**Computed mean nearest-neighbour distance, formation energy, density and band gap across crystals of three elements**

For 11 crystals of three elements, we calculated the mean nearest-neighbour distance, formation energy, density and band gap with AM05 as implemented in SIESTA 5.4.2.

\begin{tabular}{lrrrrr}
\hline
crystal & structure & mean nearest-neighbour distance (Å) & formation energy (eV/atom) & density (g/cm³) & band gap (eV) \\
\hline
Ti4CN & I-4m2 & 2.060 & -1.1186 & 4.7 & 0.000 \\
NiCu2Sn & Cmcm & 2.540 & -0.0586 & 9.5 & 0.000 \\
NaTi2O4 & spinel & 2.030 & -2.9054 & 3.8 & 0.000 \\
Cu2AgRh & P4/mmm & 2.578 & 0.1228 & 10.7 & 0.000 \\
LiVO2 & R-3m & 2.012 & -2.3028 & 4.5 & 0.000 \\
MnCrP8 & C2 & 2.220 & -0.3609 & 4.0 & 0.000 \\
BaPbO3 & Imma & 2.302 & -1.7428 & 8.0 & 0.184 \\
Ga2PbTe4 & Cccm & 2.758 & -0.3228 & 6.3 & 0.626 \\
K4PbO4 & P-1 & 2.363 & -1.3802 & 3.7 & 1.761 \\
Mg2SeS & P-4m2 & 2.511 & -1.3114 & 2.7 & 2.900 \\
Y2Hf2O7 & C2/m & 2.008 & -3.5652 & 6.1 & 4.546 \\
\hline
\end{tabular}

- A larger mean nearest-neighbour distance generally goes with a higher formation energy, although not in every case.
- BaPbO3 and Ti4CN run against this tendency. BaPbO3 has the larger mean nearest-neighbour distance of the two (2.302 Å against 2.060 Å), yet its formation energy is lower (-1.7428 eV/atom against -1.1186 eV/atom).
- Of all crystals listed, Ga2PbTe4 has the largest mean nearest-neighbour distance (2.758 Å), while Y2Hf2O7 has the smallest mean nearest-neighbour distance (2.008 Å).